**Survey of maximum atomic spin moment and formation energy in crystals that contain antimony**

The table lists the maximum atomic spin moment and formation energy of 10 crystals that contain antimony, calculated with PBE in VASP 6.6.1. The mean atomic mass follows directly from each formula and is not a calculated quantity.

```
crystal   structure  mean atomic mass (u)  max. spin moment of an atom (μB)  formation energy (eV/atom)
Mn2Sb         P-62m                    77                              3.08                       0.191
FeNiSb6        C2/m                   106                              0.00                      -0.136
VAlSb        P3_112                    67                              0.45                      -0.087
FeSb2O4    P4_2/mbc                    52                              3.59                      -1.209
NiSbP         P2_13                    70                              0.00                      -0.237
MnCoSb        F-43m                    79                              3.46                      -0.085
Na3NiSb2       Ibam                    62                              0.00                      -0.268
YCo4Sb2    P4_2/mnm                    81                              1.04                      -0.232
Rb3NiSb4       Cmcm                   100                              0.00                      -0.180
Ca5Ni2Sb     I4/mcm                    55                              0.00                      -0.403
```

Dividing the table by whether the crystals contain nickel gives 5 crystals with a mean maximum atomic spin moment of 0.00 μB and a remainder with a mean of 2.32 μB. Knowing the formation energy of a crystal in this table says little about its maximum atomic spin moment.